Calculated density of states near the Fermi level and work function of films with (010) faces that contain germanium

The density of states near the Fermi level and work function shown here for 8 films with (010) faces that contain germanium were not measured but calculated, with r2SCAN as implemented in the unnamed plane-wave code. These calculations were performed on structures relaxed in advance with PBE.

```
crystal,crystal structure,film,DOS within 0.2 eV of the Fermi level (states/eV per atom),work function (eV)
Si3Ge4SnPbC(010),Cm,7.8 Å,0.254,4.347
SiGe2Pb(010),Cm,6.3 Å,0.295,4.288
Na2Au2GePb(010),Cm,9.3 Å,0.313,3.709
Pt2SiGe(010),Pmc2_1,12.2 Å,0.410,4.682
Ni2SiGe(010),Pmc2_1,17.2 Å,0.416,4.404
PdPtSiGe(010),Pmc2_1,12.3 Å,0.441,4.734
W2MoSi4Ge2(010),Imm2,14.7 Å,0.469,4.945
Ni2Pd2PtSi2Ge(010),–,"12 Å, Pt at the surface",0.495,4.934
```

The density of states near the Fermi level was highest for Ni2Pd2PtSi2Ge(010), at 0.495 states/eV per atom, and lowest for Si3Ge4SnPbC(010), at 0.254 states/eV per atom. On the whole, the density of states near the Fermi level increased with the work function, so that crystals with a larger work function mostly had a higher density of states near the Fermi level. A comparison of Si3Ge4SnPbC(010) and Na2Au2GePb(010) gave a contrary result: Si3Ge4SnPbC(010) had a larger work function (4.347 eV, against 3.709 eV for Na2Au2GePb(010)), but its density of states near the Fermi level was lower (0.254 states/eV per atom, against 0.313 states/eV per atom). Among the crystals in the table, 3 contain lead. Their mean density of states near the Fermi level was 0.287 states/eV per atom, while that of the others was 0.446 states/eV per atom.